**Computed formation energy and volume per atom for a set of crystals that contain molybdenum**

The table below gives the formation energy and volume per atom of 9 crystals that contain molybdenum, as calculated with rVV10 in the unnamed code. Unlike the other columns, the mean atomic mass requires no calculation, being fixed by the formula.

```
crystal,structure,formation energy (eV/atom),mean atomic mass (u),volume per atom (Å³)
Mo3TeO12,Pm,-1.6996,38,12.832
ReMo3TeS7,P3m1,-0.7302,69,19.225
CrMo3Se4S4,P3m1,-0.7132,65,19.468
TiMo3Se3S5,P3m1,-0.7532,61,19.628
VMoSe3S,P3m1,-0.7047,69,20.422
TiMo2Sn2S10,P-3m1,-0.6976,53,20.710
Pt2MoSnS8,Cm,-0.4646,72,20.749
Ta2Mo2Te7Se,Pm,-0.2623,127,26.510
WMoTe4,Pm,-0.0887,132,26.942
```

The largest volume per atom in the table belongs to WMoTe4 (26.942 Å³). The smallest is that of Mo3TeO12 (12.832 Å³). In general, a higher formation energy is accompanied by a larger volume per atom, though the relation is not strict. An exception is found in ReMo3TeS7 and TiMo3Se3S5. The formation energy of ReMo3TeS7 is higher (-0.7302 eV/atom against -0.7532 eV/atom), but its volume per atom, at 19.225 Å³, is smaller than that of TiMo3Se3S5, at 19.628 Å³.